**Calculated maximum zone-centre phonon frequency without LO shift, volume per atom and formation energy of crystals with the zinc-blende structure**

Here are 8 crystals with the zinc-blende structure with their maximum zone-centre phonon frequency without LO shift, volume per atom and formation energy, all calculated with AM05 in SIESTA 5.4.2.

```json
[
  {"crystal": "AlN", "max. phonon at Γ, no LO shift (cm⁻¹)": 661, "volume per atom (Å³)": 10.5, "formation energy (eV/atom)": -1.475},
  {"crystal": "MgSe", "max. phonon at Γ, no LO shift (cm⁻¹)": 272, "volume per atom (Å³)": 27.0, "formation energy (eV/atom)": -1.211},
  {"crystal": "CdSe", "max. phonon at Γ, no LO shift (cm⁻¹)": 172, "volume per atom (Å³)": 29.0, "formation energy (eV/atom)": -0.570},
  {"crystal": "GaAs", "max. phonon at Γ, no LO shift (cm⁻¹)": 268, "volume per atom (Å³)": 23.3, "formation energy (eV/atom)": -0.346},
  {"crystal": "MnSe", "max. phonon at Γ, no LO shift (cm⁻¹)": 204, "volume per atom (Å³)": 25.2, "formation energy (eV/atom)": -0.104},
  {"crystal": "InN", "max. phonon at Γ, no LO shift (cm⁻¹)": 441, "volume per atom (Å³)": 15.9, "formation energy (eV/atom)": -0.070},
  {"crystal": "NiSe", "max. phonon at Γ, no LO shift (cm⁻¹)": 264, "volume per atom (Å³)": 18.6, "formation energy (eV/atom)": -0.014},
  {"crystal": "SiGe", "max. phonon at Γ, no LO shift (cm⁻¹)": 411, "volume per atom (Å³)": 21.7, "formation energy (eV/atom)": 0.021}
]
```

As a rule, though not a strict one, a crystal with a higher maximum zone-centre phonon frequency without LO shift has a smaller volume per atom. MgSe and NiSe go against this: MgSe has the higher maximum zone-centre phonon frequency without LO shift (272 cm⁻¹ against 264 cm⁻¹), yet its volume per atom is larger, 27.0 Å³ against 18.6 Å³.

AlN has the smallest volume per atom, 10.5 Å³, and CdSe the largest, 29.0 Å³. Averaged over the crystals that contain selenium, 4 in all, the volume per atom is 24.9 Å³. For the rest it is 17.9 Å³.